Band gap, volume per atom and density of crystals that contain hydrogen

Using the unnamed code with HSE06, we computed the band gap, volume per atom and density of 7 crystals that contain hydrogen. The table gives the values.

| crystal | structure | band gap (eV) | volume per atom (Å³) | density (g/cm³) |
|---|---|---|---|---|
| CsH | zinc blende | 3.8 | 42.7 | 2.604 |
| CsH | rock salt | 3.3 | 32.4 | 3.432 |
| RbH | rock salt | 3.9 | 27.5 | 2.611 |
| BaHCl | P4/nmm | 4.4 | 23.3 | 4.124 |
| NaH | zinc blende | 4.6 | 17.5 | 1.138 |
| NaH | P6_3/mmc | 4.3 | 16.3 | 1.220 |
| NaH | rock salt | 4.8 | 13.9 | 1.429 |

The band gap and the volume per atom mostly moved in opposite directions: where the band gap was larger, the volume per atom was usually smaller. Comparing CsH (zinc blende) with CsH (rock salt) gave an exception. CsH (zinc blende) had a larger band gap, 3.8 eV against 3.3 eV, and still a volume per atom that was larger, 42.7 Å³ against 32.4 Å³. The 3 crystals that contain sodium had a mean band gap of 4.6 eV, the others one of 3.9 eV.